**Table of lattice parameter a, elastic constant C44 and elastic constant C11 for crystals of space group P3m1 that contain carbon**

Below are 15 crystals of space group P3m1 that contain carbon. The lattice parameter a, elastic constant C44 and elastic constant C11 in the table come from PBE calculations run in GPAW.

\begin{tabular}{lrrr}
\hline
crystal & a (Å) & C44 (GPa) & C11 (GPa) \\
\hline
TaNbC & 3.13 & 109.1 & 443.15 \\
Ge4SnC & 3.92 & 35.5 & 96.89 \\
TiWC & 3.01 & 104.4 & 450.18 \\
SiSnC2 & 3.35 & 94.9 & 319.40 \\
TaSiC2 & 3.24 & 70.3 & 365.52 \\
HfSiC2 & 3.33 & 14.9 & 290.72 \\
SiPbC2 & 3.42 & 72.3 & 270.60 \\
Ga2CS & 3.54 & 32.2 & 202.36 \\
Si2SnC3 & 3.26 & 112.2 & 367.51 \\
WSiC2 & 3.12 & 74.1 & 398.48 \\
TiSiC2 & 3.22 & 66.7 & 332.95 \\
SiC2 & 2.95 & 186.3 & 481.60 \\
Si3SnC4 & 3.22 & 118.7 & 388.71 \\
Si3GeC4 & 3.14 & 147.1 & 457.55 \\
NbVC & 3.03 & 36.8 & 406.72 \\
\hline
\end{tabular}

The elastic constant C11 ranges from 96.89 GPa for Ge4SnC up to 481.60 GPa for SiC2. The lattice parameter a and the elastic constant C11 tend to move in opposite directions in this table. Si3GeC4 has a larger lattice parameter a than NbVC (3.14 Å vs. 3.03 Å), yet the elastic constant C11 of Si3GeC4 is higher: 457.55 GPa vs. 406.72 GPa.